The table lists the band gap, mean nearest-neighbour distance and density of 12 crystals of space group Pmmn, calculated with PBE+D3(BJ) in VASP. Mean atomic masses are taken from the chemical formula rather than from the calculations.

\begin{tabular}{lrrrr}
\hline
crystal & band gap (eV) & mean nearest-neighbour distance (Å) & mean atomic mass (u) & density (g/cm³) \\
\hline
TiClO & 0.0 & 2.134 & 33 & 3.44 \\
TiBrO & 0.0 & 2.197 & 48 & 4.50 \\
TiIN & 0.0 & 2.272 & 63 & 5.12 \\
HfNCl & 2.2 & 2.276 & 76 & 6.59 \\
ZrIN & 1.3 & 2.414 & 77 & 5.37 \\
NbMoS4 & 0.0 & 2.415 & 53 & 4.90 \\
NbWS4 & 0.0 & 2.417 & 67 & 6.22 \\
TiPBr & 0.0 & 2.476 & 53 & 4.11 \\
NbMoSe4 & 0.0 & 2.547 & 84 & 6.88 \\
NbWSe4 & 0.0 & 2.547 & 99 & 8.02 \\
TaMoSe4 & 0.0 & 2.551 & 99 & 8.02 \\
CdSnSbI & 0.0 & 3.066 & 120 & 6.63 \\
\hline
\end{tabular}

There is a broad tendency for the mean nearest-neighbour distance and the mean atomic mass to rise together, with some exceptions. TiPBr does not follow this pattern: its mean nearest-neighbour distance is larger than that of HfNCl (2.476 Å against 2.276 Å), yet its mean atomic mass is lower (53 u against 76 u). Likewise, NbWS4 has a larger mean nearest-neighbour distance than ZrIN (2.417 Å and 2.414 Å respectively), although its mean atomic mass, 67 u, is lower than the 77 u found for ZrIN. The largest mean nearest-neighbour distance here belongs to CdSnSbI (3.066 Å), and the smallest to TiClO (2.134 Å).

With PBE+D3(BJ), calculated band gaps typically fall short of the measured ones.